### Crystals of three elements: density and mean nearest-neighbour distance

The following table covers 10 crystals of three elements and gives their density and mean nearest-neighbour distance as calculated with MACE-MPA-0 in MACE. We take the mean atomic mass from the formula. It is not a calculation result.

| crystal | structure | mean atomic mass (u) | density (g/cm³) | mean nearest-neighbour distance (Å) |
|---|---|---|---|---|
| AlB2P3 | Cmc2_1 | 23.59 | 2.758 | 2.04 |
| Na6PbO5 | I4mm | 35.43 | 4.103 | 2.27 |
| Be3HgO4 | Amm2 | 36.45 | 5.955 | 1.67 |
| SrNbO3 | P4/mbm | 45.70 | 5.639 | 2.17 |
| ZrTiC | R3m | 50.37 | 5.533 | 2.18 |
| Al7InAs8 | P-3m1 | 56.44 | 4.865 | 2.64 |
| ScBiO3 | P-3m1 | 60.39 | 7.329 | 2.25 |
| TaWB2 | R-3m | 96.60 | 13.781 | 2.25 |
| ErNi4Au | F-43m | 99.83 | 11.829 | 2.59 |
| CaMnBi2 | P4/nmm | 128.24 | 7.581 | 3.08 |

A higher density usually goes with a higher mean atomic mass in this set. Be3HgO4 and Al7InAs8 go the other way. Be3HgO4 has the higher density, 5.955 g/cm³ against 4.865 g/cm³, and still its mean atomic mass is lower, 36.45 u against 56.44 u. Although Al7InAs8 has heavier atoms than Be3HgO4, it has the lower density. The volume per atom explains this fully: 19.3 Å³ for Al7InAs8 against 10.2 Å³ for Be3HgO4. Density equals mean atomic mass over volume per atom, so the larger volume outweighs the heavier atoms. TaWB2 also breaks the pattern. It has the higher density (13.781 g/cm³ against 7.581 g/cm³ for CaMnBi2), yet its mean atomic mass is lower (96.60 u against 128.24 u). The larger volume per atom of CaMnBi2 explains why it is less dense than TaWB2 despite its heavier atoms. Each atom of CaMnBi2 occupies 28.1 Å³, compared with 11.6 Å³ in TaWB2, and density is mean atomic mass divided by volume per atom. The density ranges from 2.758 g/cm³ for AlB2P3 up to 13.781 g/cm³ for TaWB2.